Table of formation energy, density and mean nearest-neighbour distance for crystals that contain titanium

Below are formation energy, density and mean nearest-neighbour distance of 11 crystals that contain titanium. All values were calculated with PBEsol using VASP 6.6.1.

```
crystal,structure,formation energy (eV/atom),density (g/cm³),mean nearest-neighbour distance (Å)
Li2TiMoO4,P-6m2,-2.3011,5.18,2.0480
TiGe2O6,I4/mmm,-1.7085,5.86,2.0661
TiAl3N4,Pm-3m,-1.3985,4.43,2.0530
Ca2TiNbSe6,P-3m1,-1.1566,4.93,2.6762
Zr2HfTiSi8,Amm2,-0.7034,5.60,2.5374
Ti2CrSi6,C222,-0.5722,4.47,2.4865
Ti4Fe3Co,Im-3m,-0.4607,6.98,2.5271
TiCo2RuSi8,P4/mmm,-0.4417,4.90,2.3370
ZrTi2WGe4,I-4m2,-0.2636,7.89,2.5581
TiTaNb2Re4,P2/m,-0.2261,15.45,2.6936
TiSiC,Cmmm,-0.1056,4.22,1.9643
```

A higher density tends to go with a larger mean nearest-neighbour distance in this set. The trend breaks for Li2TiMoO4 and Ti2CrSi6. Although the density of Li2TiMoO4 is higher, at 5.18 g/cm³ against 4.47 g/cm³, its mean nearest-neighbour distance of 2.0480 Å is smaller than the 2.4865 Å of Ti2CrSi6. Another case is TiGe2O6 against Ca2TiNbSe6. The density is 5.86 g/cm³ for TiGe2O6 and 4.93 g/cm³ for Ca2TiNbSe6, so TiGe2O6 has the higher density. Its mean nearest-neighbour distance, however, is smaller, at 2.0661 Å compared with 2.6762 Å for Ca2TiNbSe6. The mean nearest-neighbour distance ranges from 1.9643 Å for TiSiC to 2.6936 Å for TiTaNb2Re4. TiAl3N4: density 4.43 g/cm³, mean nearest-neighbour distance 2.0530 Å. Ti2CrSi6: density 4.47 g/cm³, mean nearest-neighbour distance 2.4865 Å. Close in density, far apart in mean nearest-neighbour distance.